This table covers 19 crystals of four elements. Their Young's modulus and volume per atom were calculated with RPBE using SIESTA.

| crystal | Young's modulus (GPa) | volume per atom (Å³) |
|---|---|---|
| Cs2NaLaCl6 (Fm-3m) | 22.35 | 36.256 |
| Na2TaNbO6 (P4/mmm) | 266.58 | 12.777 |
| Zr4Co4Sb3As (P-43m) | 192.52 | 18.843 |
| Y2ScInN4 (P2/m) | 240.99 | 13.868 |
| Cs6TeSF2 (Fm-3m) | 21.52 | 41.937 |
| Cs2LaAgCl6 (Fm-3m) | 16.70 | 35.673 |
| MgAlHC (P4/mmm) | 192.97 | 10.344 |
| Ba2Hf2S3O3 (Fmmm) | 157.61 | 20.303 |
| Rb2CdHgF6 (Fm-3m) | 52.01 | 19.507 |
| Ba2TaAlO6 (Fm-3m) | 232.33 | 13.252 |
| Ba2NbAlO6 (Fm-3m) | 226.90 | 13.287 |
| CsLaNF (R3m) | 54.89 | 24.167 |
| GaInSbAs (Pmm2) | 64.50 | 31.386 |
| AlGaInP3 (P3m1) | 100.66 | 23.395 |
| Ca2CrWO8 (I-4m2) | 66.33 | 15.357 |
| MgZnCd2O4 (Pm) | 76.37 | 14.787 |
| Ba2AgAuBi2 (P-3m1) | 51.16 | 35.368 |
| TaNbAg2O6 (R3) | 89.31 | 12.960 |
| GaInBiAs (Pmm2) | 50.90 | 33.162 |

In this set the Young's modulus is highest for Na2TaNbO6 (266.58 GPa) and lowest for Cs2LaAgCl6 (16.70 GPa). A higher Young's modulus goes, on the whole, with a smaller volume per atom.

Compared with TaNbAg2O6, Zr4Co4Sb3As has a higher Young's modulus, 192.52 GPa against 89.31 GPa. Even so, its volume per atom of 18.843 Å³ is larger than that of TaNbAg2O6, 12.960 Å³. Close in Young's modulus at 52.01 GPa and 51.16 GPa, Rb2CdHgF6 and Ba2AgAuBi2 stand well apart in volume per atom, at 19.507 Å³ and 35.368 Å³. Among the 4 crystals that contain caesium, the Young's modulus averages 28.87 GPa. The remaining crystals average 137.41 GPa.